### Computed Young's modulus and longitudinal speed of sound of crystals that contain palladium

This log entry collects the Young's modulus and longitudinal speed of sound of 9 crystals that contain palladium, calculated at the MACE-MPA-0 level in MACE 0.3.16.

| crystal | Young's modulus (GPa) | longitudinal speed of sound (km/s) |
|---|---|---|
| Co2NiPd (Cmmm) | 267 | 5.905 |
| Co3Ni3Pd2 (Pm) | 210 | 5.566 |
| NiPdIr2Si4 (Pm) | 198 | 5.295 |
| FeCoPd2 (Cm) | 152 | 4.875 |
| PdPtSi4 (Fdd2) | 148 | 5.723 |
| SrPd3Pt2 (Cmmm) | 130 | 3.979 |
| NiPd2PtGe2 (P-4m2) | 94 | 4.304 |
| Pd4Se5S3 (R3) | 60 | 3.902 |
| In8AuPd (C222) | 19 | 2.523 |

Sorting by longitudinal speed of sound roughly sorts by Young's modulus as well, with a higher longitudinal speed of sound usually meaning a higher Young's modulus. An exception is PdPtSi4 against NiPdIr2Si4. Its longitudinal speed of sound is higher (5.723 km/s against 5.295 km/s), yet its Young's modulus is lower (148 GPa against 198 GPa). Co2NiPd has the highest Young's modulus of the set, 267 GPa, while the lowest Young's modulus is that of In8AuPd, 19 GPa. Among the 3 crystals that contain cobalt, the mean Young's modulus comes to 210 GPa, while the others have a mean of 108 GPa.